**Computed volume per atom, net spin moment per atom and density for a set of crystals that contain hydrogen**

We calculated the volume per atom, net spin moment per atom and density of 10 crystals that contain hydrogen with PBEsol in GPAW. The results are collected in the table below. Unlike the other columns, the mean atomic mass is fixed by the formula and needs no calculation.

```
crystal           structure  volume per atom (Å³)  mean atomic mass (u)  net moment per atom (μB)  density (g/cm³)
SrLiTiH6              F-43m                 12.07                  16.5                     0.111            2.269
CsNaMnH6              F-43m                 15.68                  24.1                     0.333            2.552
CaTiCuH6              F-43m                 10.58                  17.5                     0.118            2.747
KCrH3      cubic perovskite                 11.31                  18.8                     0.800            2.763
TiCdH3F3               Pmmm                 15.01                  27.5                     0.049            3.047
MnH4Br2O2              C2/m                 14.49                  27.9                     0.556            3.192
TiHClO                 Pmm2                 12.05                  25.1                     0.265            3.457
RbMnH3     cubic perovskite                 12.62                  28.7                     0.000            3.775
CrH2               fluorite                  5.55                  18.0                     0.220            5.388
TiCuPbH6              F-43m                 10.56                  36.1                     0.067            5.671
```

Among these crystals, the density ranges from 2.269 g/cm³ for SrLiTiH6 to 5.671 g/cm³ for TiCuPbH6. In general, the mean atomic mass is higher where the density is higher, although there are exceptions. The tendency does not hold for CrH2 and TiCdH3F3. For CrH2, the density is 5.388 g/cm³ and the mean atomic mass is 18.0 u. For TiCdH3F3, they are 3.047 g/cm³ and 27.5 u. So CrH2 has the higher density but the lower mean atomic mass. Compare the two quantities that make up density. The mean atomic mass is larger for TiCdH3F3, which on its own would raise its density. The volume per atom, 15.01 Å³ for TiCdH3F3 against 5.55 Å³ for CrH2, is also larger, and this effect is stronger. That is why TiCdH3F3 is the less dense of the two.